**Table of maximum atomic spin moment and density of states near the Fermi level for point defects in crystals that contain palladium**

Calculations with LDA, run in SIESTA 5.4.2, provide the maximum atomic spin moment and density of states near the Fermi level of the 14 point defects in crystals that contain palladium below. The crystal structures come from an earlier relaxation with a different method, PBEsol.

```
crystal,crystal structure,defect,max. spin moment of an atom (μB),DOS within 0.4 eV of the Fermi level (states/eV per atom)
Co2Pd,Immm,25% Ni,1.77,1.109
Fe2PdPt,Cmmm,25% Au,2.83,0.794
FePdPb4,I422,25% Cu,2.52,0.658
Co4PdPt3,Cmmm,8.33% Ni,1.76,1.271
Fe6Co3Ni2Pd,Cmmm,16.7% Ru,2.52,1.207
CoNiPd,P-3m1,12.5% Zn,1.72,1.314
FeNiPd2,P2/m,"Ni-on-Pd antisite (next to 2 Fe, 4 Ni and 6 Pd), cell of 32 atoms",2.96,1.050
FeNiPdPt,Pmmm,25% Co,2.99,0.916
NiPd,R-3m,12.5% In,0.65,1.406
FePd3,Cu3Au type,25% Ni,3.16,1.170
FePd,NiAs type,"Pd vacancy, cell of 35 atoms",2.90,0.937
Fe3Ni4Pd3Pt2,P2/m,25% Cu,3.13,0.961
Ni2Pd,P-3m1,"Pd vacancy, cell of 26 atoms",0.77,1.576
Fe4Co2NiPd,P4mm,25% Ru,2.70,1.240
```

As a rule, the density of states near the Fermi level is lower where the maximum atomic spin moment is larger, with some exceptions. Compared with FePdPb4 with 25% Cu, FePd3 with 25% Ni has a larger maximum atomic spin moment (3.16 μB against 2.52 μB) and still a density of states near the Fermi level that is higher (1.170 states/eV per atom against 0.658 states/eV per atom). The density of states near the Fermi level ranges from 0.658 states/eV per atom for FePdPb4 with 25% Cu to 1.576 states/eV per atom for the Pd vacancy in Ni2Pd. Among the crystals that contain iron, 9 in number, the density of states near the Fermi level averages 0.993 states/eV per atom. Among the rest it averages 1.335 states/eV per atom.